# Calculated electron affinity and band gap for films with (11-20) faces

For 11 films with (11-20) faces, the electron affinity and band gap were calculated with HSE06 using the unnamed code, and the results are collected in the table below. Each structure had already been relaxed with PBEsol, and these calculations were performed on the resulting geometries.

```
crystal             crystal structure    film  electron affinity (eV)  band gap (eV)
GaAgBrN(11-20)                    R3m   6.7 Å                    4.49           1.93
MgPbO3(11-20)                     R3c  10.8 Å                    5.93           2.04
CdPbSeS(11-20)                    R3m   8.3 Å                    3.28           2.42
Gd2O3(11-20)                    P-3m1   7.4 Å                    1.26           3.68
B2PN(11-20)                      P3m1   5.8 Å                    4.15           1.63
Cs2TiBr3Cl3(11-20)                R3m   3.7 Å                    4.00           3.25
LiCuBrCl(11-20)                  P3m1  15.5 Å                    2.61           3.59
MgZnSe2(11-20)                    R3m   6.1 Å                    3.13           3.29
GaIn3N4(11-20)                    R3m   8.6 Å                    4.43           1.34
GaIn3AsN3(11-20)                 P3m1   7.1 Å                    4.39           0.21
SrCdSnH2(11-20)                  P3m1  11.9 Å                    3.77           0.69
```

Of the crystals listed, Gd2O3(11-20) has the largest band gap, at 3.68 eV, and GaIn3AsN3(11-20) the smallest band gap, at 0.21 eV. There is a general tendency for the band gap to be smaller where the electron affinity is larger, although the pattern is not strict. MgPbO3(11-20) and SrCdSnH2(11-20) illustrate an exception: the electron affinity of MgPbO3(11-20) (5.93 eV) is larger than that of SrCdSnH2(11-20) (3.77 eV), but the band gap of MgPbO3(11-20) (2.04 eV) is larger than that of SrCdSnH2(11-20) (0.69 eV). Splitting the table, the 4 entries that contain nitrogen average 1.28 eV in band gap, compared with 2.71 eV for the others.